Computed values of volume per atom, density and band gap for crystals that contain aluminium

The 10 crystals that contain aluminium in the table below are compared by their volume per atom, density and band gap, which were computed with VASP at the r2SCAN level. It should be said that the mean atomic mass does not come from the calculations but simply from the formula of each crystal.

```
crystal	volume per atom (Å³)	mean atomic mass (u)	density (g/cm³)	band gap (eV)
AlIn2AsP2 (Cm)	24.62	65.58	4.4	1.393
Na2AlBS4 (I-4)	19.44	26.50	2.3	4.170
TiNb3Al2Rh6 (P-3m1)	15.06	83.17	9.2	0.000
Hf3TiAl2C2 (P-3m1)	15.87	82.67	8.6	0.000
AlGaIn8As10 (Cm)	27.25	88.22	5.4	0.314
AlGa2In3N6 (P31m)	13.31	49.58	6.2	0.949
MgAlB4 (Immm)	8.85	15.75	3.0	0.000
AlAg3 (Fm-3m)	16.69	87.65	8.7	0.000
TaAlSe4 (I4_1md)	23.27	87.30	6.2	0.000
AlGa2InP4 (Cm)	21.60	50.64	3.9	1.527
```

Crystals with a higher density tend to have a smaller band gap, although this is a general tendency and not a strict rule. An example that breaks the trend is AlGa2In3N6, whose density of 6.2 g/cm³ is higher than the 3.0 g/cm³ of MgAlB4, but whose band gap of 0.949 eV is larger than the 0.000 eV of MgAlB4.